**Crystals of four elements and their minimum direct gaps**

Calculations with LDA in VASP gave the minimum direct gaps of 8 crystals of four elements. The table shows the results. All structures were first relaxed with r2SCAN. The calculations here used those structures. The mean atomic mass comes from the chemical formula, not from the calculations.

| crystal | structure | mean atomic mass (u) | minimum direct gap (eV) |
|---|---|---|---|
| AlGaSbAs | P3m1 | 73 | 0.176 |
| Ba2TaInO6 | P4/mmm | 67 | 1.869 |
| Ba2ZrHfO6 | P4/mmm | 64 | 3.391 |
| Ba2TiSnO6 | P4/mmm | 54 | 1.960 |
| BaZr2SnO6 | I-42m | 53 | 2.667 |
| La2Ag2Si3O10 | I4/mmm | 43 | 1.461 |
| BaSrP2O6 | Cm | 38 | 0.849 |
| Zn3Al2SnO8 | Cm | 35 | 1.786 |

In this set, the minimum direct gap does not follow the mean atomic mass in any clear way. Among these crystals, 5 contain barium. Their mean minimum direct gap is 2.147 eV. For the rest it is 1.141 eV.